The table below lists birefringence, lattice parameter a, static permittivity and maximum zone-centre phonon frequency without LO shift for 6 crystals of space group P6_3/mmc that contain oxygen. All values were calculated with r2SCAN+D3(BJ)-ATM in the unnamed plane-wave code.

| crystal | birefringence, extraordinary less ordinary index | a (Å) | static relative permittivity | max. phonon at Γ, no LO shift (cm⁻¹) |
|---|---|---|---|---|
| LiO | 0.310 | 3.096 | 8.3 | 841.9 |
| LaCuO2 | −0.136 | 3.840 | 12.0 | 715.0 |
| YCuO2 | −0.158 | 3.522 | 10.2 | 739.1 |
| CuScO2 | −0.190 | 3.205 | 12.3 | 752.2 |
| ScAuO2 | −0.275 | 3.226 | 13.4 | 700.3 |
| AlCuO2 | −0.364 | 2.836 | 9.0 | 868.6 |

The maximum zone-centre phonon frequency without LO shift and the lattice parameter a broadly move in opposite directions: where the maximum zone-centre phonon frequency without LO shift is higher, the lattice parameter a is mostly smaller. The trend does not hold for LaCuO2 and ScAuO2. Although LaCuO2 has the higher maximum zone-centre phonon frequency without LO shift (715.0 cm⁻¹ versus 700.3 cm⁻¹), its lattice parameter a of 3.840 Å is larger than the 3.226 Å of ScAuO2.